This memo covers 11 films with (11-20) faces. Their mean nearest-neighbour distance and surface energy come from PET-OMat-S calculations run in UPET and are given in the table that follows.

| crystal | crystal structure | film | mean nearest-neighbour distance (Å) | surface energy (J/m²) |
|---|---|---|---|---|
| TiP(11-20) | P6_3/mmc | 5.2 Å | 2.37 | 1.6 |
| FeCo(11-20) | R-3m | 7.6 Å | 2.41 | 2.4 |
| NbN(11-20) | NiAs type | 8.9 Å | 2.14 | 2.3 |
| Al2In3SbAs4(11-20) | R3m | 8.6 Å | 2.57 | 0.4 |
| GePb3C2(11-20) | P3m1 | 4.0 Å | 2.30 | 0.5 |
| ZrHf(11-20) | WC type | 8.0 Å | 3.07 | 1.8 |
| Ti(11-20) | hcp | 5.9 Å | 2.79 | 1.8 |
| GaInSbAs(11-20) | R3m | 4.3 Å | 2.56 | 0.3 |
| Co2RhRu2(11-20) | R3m | 5.2 Å | 2.45 | 2.5 |
| PdPt(11-20) | R-3m | 8.4 Å | 2.70 | 1.8 |
| Zn3BeSeS3(11-20) | P3m1 | 9.4 Å | 2.25 | 0.2 |

In this table, surface energy and mean nearest-neighbour distance show no clear relation to each other. The mean nearest-neighbour distance spans a range from 2.14 Å for NbN(11-20) up to 3.07 Å for ZrHf(11-20).